What follows is a table of 16 point defects in crystals that contain niobium. The substitution energy and density of states near the Fermi level in it were calculated at the r2SCAN level with VASP.

| crystal | crystal structure | defect | substitution energy (eV) | DOS within 0.4 eV of the Fermi level (states/eV per atom) |
|---|---|---|---|---|
| NbAlRu2 | Heusler | Sn-doped, cell of 32 atoms | 1.8 | 0.3 |
| NbN | NiAs type | Ti-doped, cell of 36 atoms | −1.0 | 0.2 |
| NbWC | P4/nmm | Zr-doped, cell of 24 atoms | −0.9 | 0.4 |
| Hf2Ta3NbC6 | Pm | O-doped, cell of 24 atoms | −3.2 | 0.2 |
| NbB2 | P6/mmm | Mo-doped, cell of 24 atoms | 1.4 | 0.3 |
| TaNb2Co3 | P4/mmm | W-doped, cell of 24 atoms | 0.8 | 0.5 |
| NbSiC2 | P3m1 | Sc-doped, cell of 32 atoms | 0.0 | 0.3 |
| TiNbB2 | Amm2 | Mo-doped, cell of 28 atoms | 0.1 | 0.4 |
| TiNbAl5Cu | P4/mmm | Zr-doped, cell of 32 atoms | 0.0 | 0.6 |
| Nb2GaC | P6_3/mmc | Al-doped, cell of 32 atoms | 0.1 | 0.4 |
| Nb3Te | Pm-3n | I-doped, cell of 32 atoms | 2.2 | 0.5 |
| Nb2C | CdI2 type | Mn-doped, cell of 27 atoms | 1.3 | 0.4 |
| Nb3S4 | P6_3/m | Mo-doped, cell of 28 atoms | 0.9 | 0.4 |
| Nb3In | Pm-3n | Hg-doped, cell of 32 atoms | 0.6 | 1.2 |
| Hf2Ti5NbSi8 | Pmm2 | Y-doped, cell of 32 atoms | 0.1 | 0.5 |
| Nb3Se4 | P6_3/m | Te-doped, cell of 42 atoms | 1.3 | 0.4 |

The highest substitution energy in the table belongs to I-doped Nb3Te (2.2 eV). The lowest belongs to O-doped Hf2Ta3NbC6 (−3.2 eV). In this table I can't see any clear relation between density of states near the Fermi level and substitution energy. These are neutral defects, with energies given for exchange of atoms with the pure elements.